The table below lists the substitution energy and change in volume per atom of 8 zinc-doped crystals, calculated at the PET-OMAD-S level with UPET 0.3.1.

| crystal | crystal structure | defect | substitution energy (eV) | change in volume (%) |
|---|---|---|---|---|
| Cu | fcc | Zn-doped, cell of 27 atoms | -0.29 | 0.59 |
| In3SbAs2 | Cm | Zn-doped, cell of 24 atoms | 0.31 | -2.08 |
| Li2AlGa2Ge | Cm | Zn-doped, cell of 24 atoms | 0.27 | -0.75 |
| CaAl2Ge2 | P-3m1 | Zn-doped, cell of 30 atoms | 0.26 | -0.23 |
| AlInAs2 | R3m | Zn-doped, −1.2% biaxial strain in the (0001) plane, cell of 28 atoms | 0.28 | -0.89 |
| CrAl10W | P312 | Zn-doped, cell of 36 atoms | 0.49 | -0.03 |
| GaAlAs2 | R3m | Zn-doped, cell of 28 atoms | 0.59 | 0.01 |
| InCuSe2 | P-4m2 | Zn-doped, cell of 32 atoms | -0.11 | -1.82 |

Zn-doped Cu shows the largest change in volume per atom in the table, at 0.59 %, whilst Zn-doped In3SbAs2 shows the smallest, at -2.08 %. For this set of crystals, knowing the change in volume per atom gives little guide to the substitution energy. Splitting the table, the 3 crystals that contain indium give a mean change in volume per atom of -1.60 % and the others -0.08 %.

All defects are taken as neutral. Energies refer to exchange of atoms with the pure elements.